This table brings together 15 crystals that contain aluminium and reports their maximum zone-centre phonon frequency without LO shift, elastic constant C44, effective electron mass and minimum optical phonon frequency, which we compute with LDA in CP2K.

| crystal | max. phonon at Γ, no LO shift (cm⁻¹) | C44 (GPa) | electron mass (mₑ) | min. optical phonon at Γ (cm⁻¹) |
|---|---|---|---|---|
| ScAlO3 (R3c) | 715 | 111.4 | 3.09 | 245 |
| Al4AsP3 (P3m1) | 460 | 37.2 | 0.33 | 69 |
| Al2GaInO6 (R3) | 702 | 91.0 | 0.32 | 164 |
| GaAlN2 (P3m1) | 716 | 101.8 | 0.26 | 185 |
| GaAlN2 (R3m) | 724 | 51.4 | 0.24 | 180 |
| Al4P3N (P-43m) | 526 | 76.1 | 0.23 | 153 |
| AlInCdO4 (R3m) | 690 | 19.2 | 0.23 | 69 |
| ScAlN2 (P4/mmm) | 654 | 212.9 | 0.18 | 202 |
| Al2SbAs (P-4m2) | 366 | 46.5 | 0.16 | 79 |
| AlGaInN3 (P3m1) | 772 | 71.2 | 0.15 | 90 |
| AlInS3 (R32) | 379 | 33.2 | 0.13 | 88 |
| Al4Sb3As (P3m1) | 360 | 26.6 | 0.12 | 43 |
| Al3Sb2As (P3m1) | 362 | 30.9 | 0.11 | 48 |
| Al2SbAs (P3m1) | 362 | 28.4 | 0.11 | 57 |
| AlGa4As5 (I-4) | 353 | 57.7 | 0.04 | 90 |

Of all entries, ScAlN2 shows the highest elastic constant C44 (212.9 GPa), while AlInCdO4 shows the lowest (19.2 GPa). The elastic constant C44 and the minimum optical phonon frequency mostly rise together in this table. Compare Al3Sb2As with AlInCdO4: the elastic constant C44 of Al3Sb2As, 30.9 GPa, exceeds that of AlInCdO4, 19.2 GPa, yet the minimum optical phonon frequency of Al3Sb2As, 48 cm⁻¹, is lower than the 69 cm⁻¹ of AlInCdO4. Of the crystals in the table, 5 contain nitrogen. Their mean elastic constant C44 is 102.7 GPa, against 48.2 GPa for the remainder.